Below are 15 crystals of three elements. For each one the table gives the band gap and elastic constant C44, as calculated with vdW-DF-C09 in SIESTA.

```json
[
  {"crystal": "RbTlH2 (P4/mmm)", "band gap (eV)": 0.31, "C44 (GPa)": 5},
  {"crystal": "YH2F (P4/mmm)", "band gap (eV)": 2.43, "C44 (GPa)": 7},
  {"crystal": "ReSnS4 (P-6m2)", "band gap (eV)": 0.00, "C44 (GPa)": 14},
  {"crystal": "B2PN (P-6m2)", "band gap (eV)": 0.00, "C44 (GPa)": 17},
  {"crystal": "CaSn3Se4 (Pm-3m)", "band gap (eV)": 0.00, "C44 (GPa)": 18},
  {"crystal": "LaScO3 (P-6m2)", "band gap (eV)": 1.27, "C44 (GPa)": 23},
  {"crystal": "CdH2O2 (P-3m1)", "band gap (eV)": 1.52, "C44 (GPa)": 25},
  {"crystal": "GaAlAs2 (R3m)", "band gap (eV)": 0.82, "C44 (GPa)": 35},
  {"crystal": "CdAg2S2 (P-3m1)", "band gap (eV)": 0.00, "C44 (GPa)": 39},
  {"crystal": "Sr3SiO (Pm-3m)", "band gap (eV)": 0.00, "C44 (GPa)": 42},
  {"crystal": "Ge3Te2Se (P3m1)", "band gap (eV)": 0.64, "C44 (GPa)": 43},
  {"crystal": "LiGaGe (half-Heusler)", "band gap (eV)": 0.00, "C44 (GPa)": 46},
  {"crystal": "ZnSiN2 (R3m)", "band gap (eV)": 0.71, "C44 (GPa)": 77},
  {"crystal": "HfPtSi (half-Heusler)", "band gap (eV)": 1.32, "C44 (GPa)": 87},
  {"crystal": "YGaO3 (cubic perovskite)", "band gap (eV)": 2.73, "C44 (GPa)": 102}
]
```

There is no obvious link between band gap and elastic constant C44 among these crystals. The table spans elastic constant C44 values from 5 GPa for RbTlH2 up to 102 GPa for YGaO3. On average, the elastic constant C44 is 69 GPa for the 3 crystals that contain silicon, and 31 GPa for the others.